# Computed c-axis product of resistivity and mean free path, shear modulus and c-axis Drude plasma energy of crystals that contain tantalum

For 10 crystals that contain tantalum, the c-axis product of resistivity and mean free path, shear modulus and c-axis Drude plasma energy given below were computed with the unnamed plane-wave code at the PBEsol level.

```
crystal   structure  c-axis product of resistivity and mean free path (×10⁻¹⁶ Ω m²)  shear modulus (GPa)  c-axis Drude plasma energy (eV)
Ta3Mo        P4/mmm                                                           4.648                   60                            8.432
TaNbW2       P4/mmm                                                           6.612                   84                            8.254
HfTa2CN2       P3m1                                                           7.470                  174                            7.848
TaMoN          P3m1                                                           5.955                  103                            7.205
ZrTaC2       P4/mmm                                                           9.268                  209                            6.551
TaGeC2          R3m                                                          12.020                   85                            4.566
TaMo2C2N      P-3m1                                                          15.428                  150                            4.302
TiTaAg2       P-6m2                                                          14.740                   45                            4.117
Ta2NbRu3     P4/mmm                                                          11.757                   81                            4.095
TaMoCN          R3m                                                          34.593                   66                            2.644
```

The highest shear modulus in the table, 209 GPa, belongs to ZrTaC2, and the lowest, 45 GPa, to TiTaAg2. The c-axis Drude plasma energy and the shear modulus do not appear to be correlated in any systematic way for these crystals. The 5 crystals that contain carbon have a mean shear modulus of 137 GPa, compared with 75 GPa for the remaining entries.